Listed: 9 crystals that contain germanium, with their band gaps from HSE06@PBE calculations in GPAW 26.7.0. The crystal structures were relaxed beforehand with PBEsol. The mean atomic mass follows directly from the formula and was not calculated.

| crystal | mean atomic mass (u) | band gap (eV) |
|---|---|---|
| GePbTeSe (R3m) | 121.60 | 0.732 |
| SiGeSn2C4 (P-4m2) | 48.27 | 1.982 |
| Ge3SnC4 (P3m1) | 48.08 | 2.429 |
| GeC (zinc blende) | 42.32 | 2.403 |
| Si3Ge (R3) | 39.22 | 0.927 |
| ZrSiGe2O6 (Pmm2) | 36.06 | 2.750 |
| GeO2 (I4_1/amd) | 34.88 | 4.148 |
| NaGaGe2O6 (C2/c) | 33.40 | 4.647 |
| NaLiMgGeO4 (C2/m) | 23.86 | 4.820 |

Mean atomic mass and band gap mostly run opposite: a higher mean atomic mass usually means a smaller band gap. An exception: the mean atomic mass of Ge3SnC4 is higher than that of Si3Ge (48.08 u against 39.22 u), but its band gap is larger (2.429 eV against 0.927 eV).

Band gap: maximum 4.820 eV (NaLiMgGeO4), minimum 0.732 eV (GePbTeSe). Of the crystals, 4 contain oxygen. Their mean band gap is 4.091 eV, against 1.695 eV for the others.